Calculated electron affinity, band gap, surface energy and mean nearest-neighbour distance of films that contain oxygen

For 16 films that contain oxygen we give the electron affinity, band gap, surface energy and mean nearest-neighbour distance. All values were computed with PBE using the unnamed plane-wave code.

| crystal | crystal structure | film | electron affinity (eV) | band gap (eV) | surface energy (J/m²) | mean nearest-neighbour distance (Å) |
|---|---|---|---|---|---|---|
| SiGeO4(010) | P2_1/c | 10.9 Å | 5.550 | 2.76 | 0.82 | 1.7797 |
| ZnO(110) | zinc blende | 6.5 Å | 4.600 | 1.36 | 0.86 | 1.9230 |
| ZnAlInO4(11-20) | R3m | 6.6 Å | 4.489 | 1.74 | 0.99 | 1.9166 |
| InCuO2(11-20) | P6_3/mmc | 5.0 Å | 4.395 | 0.27 | 0.83 | 1.8980 |
| Ca2PbO4(010) | Pbam | 14.9 Å | 3.583 | 1.54 | 0.97 | 2.2315 |
| ZrO2(100) | Pca2_1 | 13.3 Å | 3.547 | 3.64 | 1.14 | 2.0278 |
| LaGaO3(11-20) | R-3c | 8.4 Å | 3.491 | 2.58 | 0.88 | 2.0372 |
| SrZrTiPbO6(100) | I-4 | 8.6 Å | 3.262 | 2.54 | 0.91 | 2.0613 |
| ScTaO4(010) | C2/c | 16.2 Å | 3.029 | 3.61 | 0.93 | 1.9408 |
| La2ScFeO6(11-20) | P-6m2 | 7.6 Å | 2.942 | 0.26 | 0.45 | 2.0206 |
| SiO2(110) | C222_1 | 4.4 Å | 2.900 | 5.42 | 0.53 | 1.6382 |
| Li2VO3(010) | Cc | 4.2 Å | 2.636 | 0.25 | 0.85 | 1.7903 |
| SrCaTi2O6(100) | I-42m | 5.5 Å | 2.394 | 3.18 | 0.73 | 1.9605 |
| CuScO2(11-20) | P6_3/mmc | 6.5 Å | 2.184 | 2.29 | 0.91 | 1.8767 |
| CaO(110) | rock salt | 10.2 Å | 1.438 | 2.22 | 1.45 | 2.2904 |
| Rb2SnO2(100) | P2_12_12_1 | 11.8 Å | 1.039 | 1.94 | 0.09 | 2.3754 |

The band gap does not follow the surface energy in any evident way in these data. At 5.42 eV, the band gap of SiO2(110) is the largest in the table. That of Li2VO3(010), 0.25 eV, is the smallest. A similar surface energy need not mean a similar band gap: SiGeO4(010) and InCuO2(11-20) have surface energies of 0.82 J/m² and 0.83 J/m² but band gaps of 2.76 eV and 0.27 eV.